# Poisson's ratio, density of states near the Fermi level and longitudinal speed of sound of crystals with the bcc structure

This table covers 6 crystals with the bcc structure. For each one it gives the Poisson's ratio, density of states near the Fermi level and longitudinal speed of sound. We calculated these with PBEsol, using GPAW 26.7.0.

| crystal | Poisson's ratio | DOS within 0.2 eV of the Fermi level (states/eV per atom) | longitudinal speed of sound (km/s) |
|---|---|---|---|
| V | 0.4010 | 1.7 | 6.24 |
| Nb | 0.4209 | 1.5 | 5.03 |
| Ta | 0.3521 | 1.3 | 4.19 |
| Cr | 0.2946 | 0.7 | 7.74 |
| Mo | 0.3044 | 0.6 | 6.54 |
| Sb | 0.3285 | 0.6 | 3.70 |

There is a trend in the table. Crystals with a higher Poisson's ratio tend to have a higher density of states near the Fermi level. An exception is Sb. Its Poisson's ratio is higher than that of Cr, at 0.3285 against 0.2946. Its density of states near the Fermi level is lower, though, at 0.6 states/eV per atom against 0.7 states/eV per atom.